Table of longitudinal speed of sound, minimum optical phonon frequency and Young's modulus for crystals of space group Pmm2

We calculated the longitudinal speed of sound, minimum optical phonon frequency and Young's modulus of 10 crystals of space group Pmm2 with MACE-MPA-0, using MACE. The results are listed below.

| crystal | longitudinal speed of sound (km/s) | min. optical phonon at Γ (cm⁻¹) | Young's modulus (GPa) |
|---|---|---|---|
| Si11Ge | 7.6 | 87 | 121.48 |
| ZrMoS2 | 6.6 | 93 | 208.31 |
| HfNbW2C4 | 6.2 | 109 | 322.28 |
| Mn2FeCo3Ni6 | 6.1 | 106 | 246.56 |
| Ti2TaCo8Ni | 6.0 | 100 | 254.85 |
| LiNbSO | 5.5 | 152 | 71.91 |
| Al3BSb2As2 | 4.9 | 58 | 70.12 |
| NiCu4PdSn2 | 4.3 | 79 | 106.66 |
| InCuSO | 4.1 | 42 | 50.24 |
| MgCd2HgSe4 | 3.3 | 26 | 37.35 |

The minimum optical phonon frequency is highest for LiNbSO, at 152 cm⁻¹, and lowest for MgCd2HgSe4, at 26 cm⁻¹. There is a tendency for the Young's modulus to be higher when the minimum optical phonon frequency is higher. LiNbSO and ZrMoS2 run counter to this tendency. The minimum optical phonon frequency of LiNbSO (152 cm⁻¹) exceeds that of ZrMoS2 (93 cm⁻¹), whereas the Young's modulus of LiNbSO (71.91 GPa) is lower than that of ZrMoS2 (208.31 GPa).